### Minimum direct gaps of crystals of space group Pmm2 that contain oxygen: calculated values

The table below gives the minimum direct gaps of 7 crystals of space group Pmm2 that contain oxygen, calculated with optB86b-vdW in VASP. For the structures themselves, I relied on an earlier relaxation with PBE. I should add that the mean atomic mass comes from the formula, not from the calculations.

```
crystal    minimum direct gap (eV)  mean atomic mass (u)
SrCaTi2O6                      2.4                 31.94
KScZr2O6                       3.4                 36.25
BaSrTi2O6                      2.3                 41.67
KLaZr2O6                       3.6                 45.64
SrTi2PbO6                      2.9                 48.65
Ba2ZrTiO6                      2.7                 50.97
KZr2BiO6                       3.3                 52.65
```

- In the table, KLaZr2O6 has the largest minimum direct gap and BaSrTi2O6 the smallest minimum direct gap, with values of 3.6 eV and 2.3 eV respectively.
- In this table, the minimum direct gap and the mean atomic mass do not appear to be related in any clear way.
- Taking separately the 3 crystals that contain potassium, I find a mean minimum direct gap of 3.4 eV, compared with 2.6 eV for the other crystals.